Below are the elastic constant C12, elastic constant C44, longitudinal speed of sound and mean nearest-neighbour distance of 6 crystals that contain niobium. We calculated them with LDA, using Quantum ESPRESSO.

```
crystal,structure,C12 (GPa),C44 (GPa),longitudinal speed of sound (km/s),mean nearest-neighbour distance (Å)
NbP,WC type,126.5,203.92,7.43,2.51
NbMo,CsCl type,152.4,67.90,6.11,2.75
NbN,I4_1md,168.9,235.83,9.09,2.19
NbC,WC type,187.6,47.78,7.54,2.25
NbRuSi,half-Heusler,177.9,69.34,6.15,2.52
NbP,I4_1md,180.1,103.28,7.34,2.51
```

Here mean nearest-neighbour distance and longitudinal speed of sound mostly move in opposite directions. A larger mean nearest-neighbour distance usually comes with a lower longitudinal speed of sound. Of all the crystals here, NbMo has the largest mean nearest-neighbour distance: 2.75 Å. At the other end sits NbN, with 2.19 Å.